The maximum gap near the Fermi level and maximum atomic spin moment of point defects in crystals that contain oxygen from calculation

The calculations used PBEsol as implemented in GPAW 26.7.0. They were carried out for 20 point defects in crystals that contain oxygen. The table gives the resulting maximum gap near the Fermi level and maximum atomic spin moment. The calculations used structures relaxed earlier with PBE.

```
crystal,crystal structure,defect,max. gap near the Fermi level (eV),max. spin moment of an atom (μB)
TiSiO4,F-43m,25% Al,4.062,0.1
LiBiO3,R-3c,16.7% N,1.605,0.3
Ti3MnO8,P6_3mc,"Ta-doped, cell of 24 atoms",0.939,3.5
SnSiO4,P2,"In-doped, cell of 36 atoms",2.411,0.1
Si3SnO8,C2/m,12.5% N,1.466,0.3
SiO2,P3_121,8.33% Al,5.437,0.1
Na2CaOF2,P4/mmm,"Ca vacancy, cell of 23 atoms",2.663,0.3
SiGeO4,P2_1/c,"Bi-doped, cell of 48 atoms",1.242,0.2
HfO2,P4_2/nmc,"Y-doped, +0.75% biaxial strain in the (001) plane, cell of 24 atoms",4.647,0.0
Mg2B2O5,P-1,12.5% Ga,2.809,0.3
MnSO4,Cmcm,"S interstitial, cell of 37 atoms",1.275,4.4
Mg4NbAlO8,I-4,"Mg vacancy, cell of 27 atoms",3.386,0.4
TaNbO5,Pm,"H interstitial, cell of 29 atoms",1.385,0.2
KBe2BO3F2,R32,"B vacancy, cell of 35 atoms",4.663,0.5
YAlO3,R-3c,25% Ba,4.582,0.1
Al2O3,R-3,"Ce-doped, cell of 40 atoms",4.821,0.9
PbTiO3,P4mm,25% In,0.709,0.3
LiO,P6_3/mmc,"N-doped, cell of 32 atoms",0.659,0.2
LaHO,P4/nmm,12.5% N,1.861,0.2
Al3InO6,R3,16.7% N,2.162,0.3
```

No clear tendency links the maximum gap near the Fermi level to the maximum atomic spin moment here. The largest maximum gap near the Fermi level in the table belongs to SiO2 with 8.33% Al, with 5.437 eV. The smallest belongs to N-doped LiO, with 0.659 eV.